Minimum optical phonon frequency, maximum zone-centre phonon frequency without LO shift, shear modulus and Poisson's ratio in a set of crystals that contain selenium

The table below lists the minimum optical phonon frequency, maximum zone-centre phonon frequency without LO shift, shear modulus and Poisson's ratio of 6 crystals that contain selenium, as calculated with MACE-MPA-0 in MACE 0.3.16.

| crystal | structure | min. optical phonon at Γ (cm⁻¹) | max. phonon at Γ, no LO shift (cm⁻¹) | shear modulus (GPa) | Poisson's ratio |
|---|---|---|---|---|---|
| MgZn2HgSe4 | Pmm2 | 29.48 | 279.77 | 18.63 | 0.330 |
| Mg7ZnSe8 | Cmmm | 56.46 | 299.23 | 39.94 | 0.237 |
| Zn6TeSe2S3 | P3m1 | 29.62 | 307.29 | 25.17 | 0.307 |
| CuGeSbSe | R3m | 47.99 | 240.76 | 19.58 | 0.324 |
| GeSeS | I2_12_12_1 | 42.52 | 336.60 | 12.93 | 0.244 |
| Cd8Te3Se2S3 | Pm | 26.96 | 247.49 | 13.94 | 0.347 |

Of all the entries, Mg7ZnSe8 shows the highest minimum optical phonon frequency (56.46 cm⁻¹) and Cd8Te3Se2S3 the lowest (26.96 cm⁻¹). As a rule, those crystals whose Poisson's ratio is higher have a minimum optical phonon frequency that is lower. An exception is CuGeSbSe compared with Zn6TeSe2S3. Its Poisson's ratio is higher: 0.324 versus 0.307. Its minimum optical phonon frequency is higher: 47.99 cm⁻¹ versus 29.62 cm⁻¹. Those 3 crystals in the table that contain sulfur average 33.03 cm⁻¹ in minimum optical phonon frequency, while the others average 44.64 cm⁻¹.

Whether each of these crystals can actually be made is not settled by such calculations, and some are known only on paper.